## Crystals of space group P3m1 that contain carbon compared by density and volume per atom

This table brings together 15 crystals of space group P3m1 that contain carbon and their density and volume per atom. The numbers come from rev-vdW-DF2 calculations run in VASP. The mean atomic mass is not a result of the calculations. It follows directly from the formula.

| crystal | density (g/cm³) | volume per atom (Å³) | mean atomic mass (u) |
|---|---|---|---|
| Si2GeC3 | 3.9 | 11.63 | 27.47 |
| Si5SnPbC5 | 5.3 | 13.62 | 43.87 |
| SiGe8C7 | 5.2 | 13.77 | 43.33 |
| Si6GePb2C7 | 5.5 | 13.86 | 46.23 |
| Si7PbC4 | 4.4 | 14.27 | 37.65 |
| TiPbCO | 7.2 | 16.34 | 70.77 |
| SiGe2C | 4.6 | 16.59 | 46.34 |
| Hf3Ta3Ge2C4 | 10.2 | 17.22 | 105.97 |
| Ta3Ge2Sn3C4 | 8.3 | 18.19 | 91.02 |
| HfPbCO | 9.3 | 18.56 | 103.42 |
| ZrPbCO | 7.1 | 18.96 | 81.61 |
| GeSn2C | 6.4 | 20.96 | 80.52 |
| Si3Sn2C | 4.4 | 21.14 | 55.61 |
| SnAs2Se5C | 5.8 | 21.53 | 75.05 |
| Ge3Sn3Pb5C5 | 7.8 | 22.29 | 104.38 |

The volume per atom ranges from 11.63 Å³ for Si2GeC3 up to 22.29 Å³ for Ge3Sn3Pb5C5. A higher mean atomic mass mostly goes with a larger volume per atom here, although the trend is not strict. Hf3Ta3Ge2C4 goes against this: its mean atomic mass is higher than that of SnAs2Se5C (105.97 u against 75.05 u), yet its volume per atom is smaller (17.22 Å³ against 21.53 Å³). Compare Hf3Ta3Ge2C4 with Ge3Sn3Pb5C5: the mean atomic mass is almost equal, 105.97 u against 104.38 u, while the volume per atom is 17.22 Å³ against 22.29 Å³.

These results do not show whether each crystal can be made. Some of them exist only on paper so far.